### Elastic constant C12, elastic constant C33 and mean nearest-neighbour distance of crystals that contain tin

The elastic constant C12, elastic constant C33 and mean nearest-neighbour distance shown here for 11 crystals that contain tin were not measured but calculated, with SevenNet-l3i5 as implemented in SevenNet 0.13.0.

| crystal | structure | C12 (GPa) | C33 (GPa) | mean nearest-neighbour distance (Å) |
|---|---|---|---|---|
| SnSiO4 | P-42_1m | 138.3 | 524 | 1.85 |
| Si5SnC6 | P3m1 | 158.2 | 420 | 1.91 |
| ZnCuSn2O6 | R3 | 157.0 | 187 | 2.06 |
| Si2Sn3C3 | P3m1 | 87.1 | 81 | 2.07 |
| TiGe2SnO6 | P4/mmm | 165.3 | 299 | 2.12 |
| Si2SnPbC2 | P3m1 | 81.7 | 123 | 2.14 |
| BaRu2SnO6 | P4/mmm | 156.6 | 201 | 2.16 |
| Ni3SnPbS2 | R-3m | 55.4 | 56 | 2.36 |
| Si3Sn | P-4m2 | 34.6 | 91 | 2.45 |
| Sn2TeS | P4/mmm | 49.6 | 108 | 3.06 |
| SnPb2TeSe2 | P-3m1 | 25.1 | 60 | 3.11 |

A tendency was apparent for the mean nearest-neighbour distance to be smaller in crystals whose elastic constant C12 was higher. An exception to this tendency was TiGe2SnO6: its elastic constant C12 was higher than that of SnSiO4 (165.3 GPa against 138.3 GPa), yet its mean nearest-neighbour distance was larger (2.12 Å against 1.85 Å).

The tendency was also broken by BaRu2SnO6, whose elastic constant C12 of 156.6 GPa was higher than the 87.1 GPa of Si2Sn3C3, even though its mean nearest-neighbour distance was larger, at 2.16 Å compared with 2.07 Å for Si2Sn3C3. The largest mean nearest-neighbour distance in the table was found for SnPb2TeSe2 (3.11 Å), the smallest for SnSiO4 (1.85 Å).